These are my HSE06 results from VASP for 14 films that contain silicon, listing the ionisation energy, electron affinity and minimum direct gap of each. All geometries had been relaxed with PBEsol before I ran these calculations.

| crystal | crystal structure | film | ionisation energy (eV) | electron affinity (eV) | minimum direct gap (eV) |
|---|---|---|---|---|---|
| SiGeO4(110) | I4_1md | 4.3 Å | 9.95 | 4.935 | 5.016 |
| SnSiO4(010) | P2_1/c | 9.1 Å | 9.09 | 5.327 | 3.761 |
| Th5Si5Se4O16(110) | – | 13 Å, Se at the surface | 5.93 | 3.275 | 2.659 |
| SiC(110) | zinc blende | 15.4 Å, H-capped | 5.71 | 3.111 | 2.628 |
| Si2Ge(100) | C2/m | 5.8 Å, H-capped | 5.30 | 3.046 | 2.253 |
| SiGe5(100) | Imm2 | 6.0 Å, H-capped | 5.06 | 2.869 | 2.220 |
| Si2Ge3Sn(010) | Cm | 6.1 Å, H-capped | 5.09 | 2.959 | 2.132 |
| TiSiC2(11-20) | P3m1 | 8.1 Å | 4.73 | 2.904 | 1.899 |
| SiGe3(10-10) | P6_3mc | 10.3 Å, H-capped | 4.84 | 3.339 | 1.537 |
| Si3SnC4(11-20) | P3m1 | 8.0 Å | 5.52 | 4.238 | 1.331 |
| SiGe5C6(10-10) | P31m | 9.5 Å | 4.88 | 4.011 | 1.216 |
| SiGe3H(010) | – | 13 Å, H-capped, H at the surface | 4.66 | 3.599 | 1.064 |
| Mg4SiGe(11-20) | R-3m | 4.5 Å | 3.97 | 3.072 | 0.900 |
| CaMgSi(010) | Pnma | 11.0 Å | 3.59 | 3.048 | 0.625 |

SiGeO4(110) has the highest ionisation energy in the table at 9.95 eV, and CaMgSi(010) has the lowest ionisation energy at 3.59 eV. As a rough trend, the entries with a larger minimum direct gap also have a higher ionisation energy. I'd point to SiGe5(100) and Si3SnC4(11-20) as one exception. The minimum direct gap is 2.220 eV for SiGe5(100) and 1.331 eV for Si3SnC4(11-20), while the ionisation energy is 5.06 eV for SiGe5(100) and 5.52 eV for Si3SnC4(11-20), so the ionisation energy of SiGe5(100) is lower despite its larger minimum direct gap. Taking only the 3 crystals that contain oxygen, the average ionisation energy is 8.32 eV. The remaining crystals average 4.85 eV.